### Crystals that contain sulfur: calculated density of states near the Fermi level, formation energy and mean nearest-neighbour distance

The table lists the density of states near the Fermi level, formation energy and mean nearest-neighbour distance of 10 crystals that contain sulfur, calculated with PBE in SIESTA.

```
crystal    structure  DOS within 0.2 eV of the Fermi level (states/eV per atom)  formation energy (eV/atom)  mean nearest-neighbour distance (Å)
InAuS2          C2/m                                                       0.29                       -0.21                                2.636
CuPb2S3          P-6                                                       0.75                       -0.22                                2.436
Co2SO           R-3m                                                       1.88                       -0.31                                2.211
TiMoS4          Cmmm                                                       0.73                       -0.89                                2.382
IrTeS             Cm                                                       0.32                       -0.15                                2.481
NaCu4S3       P4/mmm                                                       0.43                       -0.40                                2.452
TaSnS2      P6_3/mmc                                                       0.31                       -0.93                                2.579
Na4Mg2CS2     P4/mmm                                                       0.40                       -0.21                                2.610
Nb4BPS2        P-3m1                                                       0.51                       -0.89                                2.440
Mg4CuS5       I4/mmm                                                       0.32                       -1.18                                2.555
```

Values of the mean nearest-neighbour distance range from 2.211 Å for Co2SO to 2.636 Å for InAuS2. The density of states near the Fermi level and the mean nearest-neighbour distance tend to move in opposite directions, a higher density of states near the Fermi level usually being accompanied by a smaller mean nearest-neighbour distance. One departure from this is found for Na4Mg2CS2 compared with IrTeS. The density of states near the Fermi level is higher for Na4Mg2CS2 (0.40 states/eV per atom against 0.32 states/eV per atom), but the mean nearest-neighbour distance is larger (2.610 Å against 2.481 Å).